We calculate the volume per atom and formation energy of 9 crystals that contain aluminium. We use PET-OMat-S and run the calculations in UPET 0.3.1. The table below shows the results. We list the mean atomic mass for comparison. It comes from the formula, not from the calculations.

```
crystal             volume per atom (Å³)  formation energy (eV/atom)  mean atomic mass (u)
NbAl3Pt2 (Pmc2_1)                  15.72                       -0.66                 94.00
AlIn (CsCl type)                   22.75                        0.24                 70.90
Al2In3AsP2N2 (Pm)                  20.01                       -0.22                 56.33
MnAlCo2 (Heusler)                  11.48                       -0.38                 49.95
ScAlIn2N4 (P2/m)                   11.54                       -0.55                 44.70
Sc6AlIn3N10 (Amm2)                 11.76                       -1.15                 39.06
Al3Ni (R-3m)                       14.46                       -0.24                 34.91
ScAlN2 (I4_1/amd)                  10.15                       -1.50                 24.99
MgAl3B8 (C2/m)                      8.71                       -0.07                 15.98
```

At the top of the volume per atom scale stands AlIn, with 22.75 Å³. At the bottom stands MgAl3B8, with 8.71 Å³. Crystals with a larger volume per atom mostly have a higher mean atomic mass as well. MnAlCo2 has a volume per atom of 11.48 Å³ and a mean atomic mass of 49.95 u. Al3Ni has a larger volume per atom, 14.46 Å³. Its mean atomic mass, 34.91 u, is nonetheless lower. This pair goes against the trend. Group the crystals. Those that contain indium (4 of them) average 16.52 Å³ in volume per atom. The remaining ones average 12.10 Å³.